The table below gives the outward shift of the neighbours, defect formation energy and maximum shift of a host atom of 9 nitrogen vacancies, calculated with PET-OMat-S+D3(BJ) in UPET.

```
crystal	crystal structure	defect	mean outward shift of neighbours (Å)	defect formation energy (eV)	max. shift of a host atom (Å)
AlIn7N8	P-42m	N vacancy (next to 1 Al), cell of 31 atoms	0.3	1.7	0.3
YSc4N5	C2/m	N vacancy (next to 4 Sc and 2 Y), cell of 29 atoms	0.1	3.7	0.1
Al2InN3	Cm	N vacancy (site 1 of 6), cell of 35 atoms	0.0	2.3	0.5
GaAlN2	P3m1	N vacancy (next to 3 Al and 1 Ga), cell of 31 atoms	0.0	4.4	0.1
SiGe5N8	Pm	N vacancy (site 4 of 8), cell of 27 atoms	-0.1	2.6	0.1
YSc2Al3N6	Cm	N vacancy (site 1 of 6), cell of 23 atoms	0.1	4.2	0.1
Ge3N4	P31c	N vacancy (site 3 of 4), cell of 27 atoms	-0.1	2.7	0.2
Si2GeN4	Pm	N vacancy (site 6 of 8), cell of 27 atoms	0.0	5.3	0.1
ScAlN2	P4/mmm	N vacancy (next to 2 Al and 4 Sc), cell of 31 atoms	0.0	3.9	0.1
```

Among these crystals, the N vacancy in Si2GeN4 has the highest defect formation energy (5.3 eV) and the N vacancy in AlIn7N8 the lowest (1.7 eV). On the whole, the defect formation energy and the maximum shift of a host atom move in opposite directions: a higher defect formation energy mostly goes with a smaller maximum shift of a host atom. For the N vacancy in Al2InN3 and the N vacancy in AlIn7N8, the relation is reversed. The defect formation energy of the N vacancy in Al2InN3 is higher (2.3 eV against 1.7 eV), but its maximum shift of a host atom is larger (0.5 Å against 0.3 Å). Each defect is neutral, and its energy is computed for atoms exchanged with the pure elements.